# Computed shear modulus and density for crystals of three elements

For 8 crystals of three elements, the table gives the shear modulus and density as SevenNet-l3i5 calculations in SevenNet 0.13.0 yield them.

```
crystal	shear modulus (GPa)	density (g/cm³)
CsK3Br4 (Im-3m)	6.66	3.3
KPbBr3 (cubic perovskite)	7.03	3.8
Cs4AgF5 (C2/m)	5.05	4.0
AlIn3O6 (Cm)	29.36	6.1
NiIrSi4 (R-3m)	14.69	6.9
Pd4Si3Ge (Pm)	32.35	7.8
Fe2NiSn (F-43m)	17.71	8.9
NbVW2 (C2/m)	55.48	13.3
```

Of all entries, NbVW2 shows the highest shear modulus (55.48 GPa), while Cs4AgF5 shows the lowest (5.05 GPa). A higher shear modulus usually goes with a higher density, although the trend is not strict. Compare CsK3Br4 with Cs4AgF5: the shear modulus of CsK3Br4, 6.66 GPa, exceeds that of Cs4AgF5, 5.05 GPa, yet the density of CsK3Br4, 3.3 g/cm³, is lower than the 4.0 g/cm³ of Cs4AgF5.